Computed degree of spin polarisation near the Fermi level and density of states near the Fermi level of some crystals that contain potassium

The table below lists the degree of spin polarisation near the Fermi level and density of states near the Fermi level of 6 crystals that contain potassium, as calculated with PBEsol in VASP. All structures had first been relaxed with PBE, and the calculations were then done on them.

```json
[
  {"crystal": "KHf2TiO6", "structure": "Fm-3m", "degree of spin polarisation (%)": 96.98, "DOS within 0.2 eV of the Fermi level (states/eV per atom)": 0.41},
  {"crystal": "KTiS2", "structure": "R-3m", "degree of spin polarisation (%)": 50.02, "DOS within 0.2 eV of the Fermi level (states/eV per atom)": 0.48},
  {"crystal": "KLaCr2O6", "structure": "P4/mmm", "degree of spin polarisation (%)": 99.38, "DOS within 0.2 eV of the Fermi level (states/eV per atom)": 0.52},
  {"crystal": "K2OsI5Br", "structure": "I4mm", "degree of spin polarisation (%)": 96.91, "DOS within 0.2 eV of the Fermi level (states/eV per atom)": 0.58},
  {"crystal": "K2OsBrCl5", "structure": "I4mm", "degree of spin polarisation (%)": 99.79, "DOS within 0.2 eV of the Fermi level (states/eV per atom)": 0.61},
  {"crystal": "K2OsBrF5", "structure": "I4mm", "degree of spin polarisation (%)": 100.00, "DOS within 0.2 eV of the Fermi level (states/eV per atom)": 0.63}
]
```

By and large, density of states near the Fermi level and degree of spin polarisation near the Fermi level rise together in this table, with a higher density of states near the Fermi level usually meaning a higher degree of spin polarisation near the Fermi level. Compare KTiS2 with KHf2TiO6. The density of states near the Fermi level of KTiS2 is 0.48 states/eV per atom, that of KHf2TiO6 0.41 states/eV per atom, and yet the degree of spin polarisation near the Fermi level of KTiS2 (50.02 %) is lower than that of KHf2TiO6 (96.98 %).

Dividing the table into the 3 crystals that contain bromine and those that do not gives mean density of states near the Fermi level values of 0.61 states/eV per atom and 0.47 states/eV per atom respectively. Looking down the column for density of states near the Fermi level, we find the highest value for K2OsBrF5 (0.63 states/eV per atom) and the lowest for KHf2TiO6 (0.41 states/eV per atom).